### Crystals that contain scandium: band gaps

Here we consider 6 crystals that contain scandium and report their band gaps, which were calculated at the G0W0@PBE level with VASP. Structural relaxation had been carried out beforehand with PBEsol, and these structures were used without change. Unlike the other columns, the mean atomic mass is fixed by the formula and needs no calculation.

| crystal | structure | band gap (eV) | mean atomic mass (u) |
|---|---|---|---|
| Sc3AlN4 | P-43m | 3.6 | 27.2 |
| ScInSiGeO7 | P1 | 5.3 | 33.9 |
| ScGaN2 | R-3m | 2.6 | 35.7 |
| ScAlO3 | Cm | 6.6 | 24.0 |
| ScBiO3 | P6_3/mmc | 3.0 | 60.4 |
| YScSi2O7 | C2 | 7.6 | 27.5 |

In most cases, a crystal with a larger band gap than another has a lower mean atomic mass. Not every pair follows this pattern. Although ScInSiGeO7 has a larger band gap than Sc3AlN4, 5.3 eV versus 3.6 eV, its mean atomic mass of 33.9 u is higher than that of Sc3AlN4, which is 27.2 u. At one end of the range stands YScSi2O7, with a band gap of 7.6 eV, and at the other ScGaN2, with 2.6 eV.